This page gathers mean nearest-neighbour distance and work function for 17 films with (111) faces. None of these numbers are measured. They come from PBEsol calculations run in Quantum ESPRESSO.

```
crystal         crystal structure                     film  mean nearest-neighbour distance (Å)  work function (eV)
TiZn3(111)             Cu3Au type                   11.1 Å                               2.6763                3.93
In(111)                         –   9 Å, In at the surface                               3.1579                3.96
ScIn3(111)             Cu3Au type                   10.3 Å                               3.0685                4.15
Al3Cu(111)             Cu3Au type                    4.5 Å                               2.7071                4.31
Zr(111)                       fcc                   12.9 Å                               3.0700                4.33
Al2Pt(111)           antifluorite                    3.4 Å                               2.4811                4.38
Cd3Pd(111)             Cu3Au type                    9.6 Å                               2.8291                4.50
ScIr3(111)             Cu3Au type                    9.0 Å                               2.7102                4.64
TaCo3(111)             Cu3Au type                    4.1 Å                               2.4203                4.87
Fe3Ni(111)             Cu3Au type                    4.0 Å                               2.4642                4.91
CrAu3(111)             Cu3Au type                    7.0 Å                               2.8296                4.94
Cu(111)                       fcc                   16.5 Å                               2.5108                4.97
Ru(111)                       fcc                    8.7 Å                               2.5849                5.07
Mn2Co3Ni3(111)                  –   8 Å, Co at the surface                               2.4554                5.11
CoSi2(111)               fluorite                   15.3 Å                               2.2880                5.16
FeNi3(111)                      –   8 Å, Ni at the surface                               2.4174                5.18
Au2Ru3(111)                     –  11 Å, Au at the surface                               2.6309                5.31
```

Crystals with a larger work function tend to have a smaller mean nearest-neighbour distance, though not in every case. An example that breaks the pattern: Au2Ru3(111) (work function 5.31 eV, mean nearest-neighbour distance 2.6309 Å) and TaCo3(111) (work function 4.87 eV, mean nearest-neighbour distance 2.4203 Å). Although the work function of Au2Ru3(111) is larger, its mean nearest-neighbour distance is larger. Among these crystals, Au2Ru3(111) has the largest work function (5.31 eV) and TiZn3(111) the smallest (3.93 eV). Averaged over the 3 crystals that contain nickel, the work function is 5.07 eV, compared with 4.61 eV for the rest.